**Crystals of three elements: minimum direct gaps**

The table below lists the minimum direct gaps of 11 crystals of three elements, calculated with PBE+D3(BJ) in CP2K. Structural relaxation was carried out separately, with PBEsol, prior to these calculations. The mean atomic mass is not a result of the calculations. It follows directly from the chemical formula.

```
crystal          minimum direct gap (eV)  mean atomic mass (u)
BiSbO4 (P2_1/c)                    1.460                 65.79
Zn3HgS4 (P3m1)                     0.921                 65.62
Zn2SeS (Pmc2_1)                    1.709                 60.45
Zn2SeS (R3m)                       1.516                 60.45
Ga3InO6 (R3)                       2.269                 42.00
ZnGeN2 (Pna2_1)                    1.955                 41.51
SiGe5N8 (Pm)                       2.650                 35.95
Mg6AsP3 (R-3m)                     0.792                 31.37
AlGaO3 (R3c)                       3.986                 28.94
Al3GaO6 (R3)                       4.879                 24.67
Si5GeN8 (Cc)                       4.322                 23.22
```

Crystals with a larger minimum direct gap tend to have a lower mean atomic mass. Compare Zn2SeS (Pmc2_1) and Mg6AsP3: the minimum direct gap is 1.709 eV for Zn2SeS (Pmc2_1) and 0.792 eV for Mg6AsP3, so Zn2SeS (Pmc2_1) has the larger minimum direct gap. Its mean atomic mass, however, is higher: 60.45 u against 31.37 u. Of the crystals in the table, 3 contain gallium. Their mean minimum direct gap is 3.711 eV, against 1.916 eV for the others. The minimum direct gap is largest for Al3GaO6 and smallest for Mg6AsP3, at 4.879 eV and 0.792 eV respectively.